Crystals that contain iron: mean nearest-neighbour distance, net spin moment per atom and density

Here we look at 16 crystals that contain iron. Their mean nearest-neighbour distance, net spin moment per atom and density were calculated with optB88-vdW, using VASP 6.6.1, and are given in the table. We did not need any calculation for the mean atomic mass, because it comes straight from the formula.

| crystal | structure | mean nearest-neighbour distance (Å) | net moment per atom (μB) | mean atomic mass (u) | density (g/cm³) |
|---|---|---|---|---|---|
| KFeF3 | P4/mmm | 2.22 | 0.000 | 30.4 | 3.631 |
| Sr2MnFeO6 | Fm-3m | 2.07 | 0.661 | 38.2 | 5.619 |
| MnGaFeCo | F-43m | 2.46 | 0.760 | 59.9 | 8.653 |
| FeIr3 | Cu3Au type | 2.71 | 0.779 | 158.1 | 18.646 |
| MnFeCoGe | F-43m | 2.47 | 1.002 | 60.6 | 8.721 |
| MnFeCoSn | F-43m | 2.58 | 1.022 | 72.1 | 9.088 |
| FeNiPt2 | Pmmm | 2.66 | 1.038 | 126.2 | 15.287 |
| AlFeCo2 | Heusler | 2.46 | 1.234 | 50.2 | 7.268 |
| MnInFeCo | F-43m | 2.60 | 1.379 | 71.1 | 8.771 |
| FeNi | WC type | 2.50 | 1.550 | 57.3 | 8.508 |
| FeCo3 | Cu3Au type | 2.49 | 1.799 | 58.2 | 8.803 |
| Fe2CoNi | P4/mmm | 2.49 | 1.810 | 57.3 | 8.483 |
| Fe2CoPt | P-6m2 | 2.52 | 1.840 | 91.4 | 11.808 |
| FeCo | Cmmm | 2.44 | 2.140 | 57.4 | 8.442 |
| FeCo | CsCl type | 2.45 | 2.206 | 57.4 | 8.400 |
| MnFe2Pt | P-6m2 | 2.63 | 2.264 | 90.4 | 11.086 |

- The largest net spin moment per atom we found belongs to MnFe2Pt, at 2.264 μB. The smallest belongs to KFeF3, at 0.000 μB.
- We looked for a link between the mean nearest-neighbour distance and the net spin moment per atom, but in this table there is no clear one.
- AlFeCo2 (2.46 Å) and FeCo (Cmmm) (2.44 Å) hardly differ in mean nearest-neighbour distance. Their net spin moments per atom, however, are 1.234 μB and 2.140 μB.